I used SevenNet 0.13.0 with SevenNet-l3i5 to calculate the formation energy, mean nearest-neighbour distance and density of the 8 crystals of space group P4/nmm in this table.

| crystal | formation energy (eV/atom) | mean nearest-neighbour distance (Å) | density (g/cm³) |
|---|---|---|---|
| NaMgSb | -0.520 | 3.004 | 3.363 |
| SrHF | -2.206 | 2.520 | 3.625 |
| SrSbP | -0.713 | 2.675 | 4.559 |
| MgZnCd4N4 | 0.398 | 2.111 | 6.385 |
| BaSrHfTiO6 | -3.227 | 2.177 | 6.647 |
| SrNi2As2 | -0.669 | 2.590 | 6.685 |
| NbCrC | -0.343 | 2.062 | 7.286 |
| Pb2TeSe | -0.481 | 3.107 | 7.857 |

The mean nearest-neighbour distance ranges from 2.062 Å for NbCrC to 3.107 Å for Pb2TeSe. Set side by side, the mean nearest-neighbour distances and formation energies of these crystals show no clear pattern.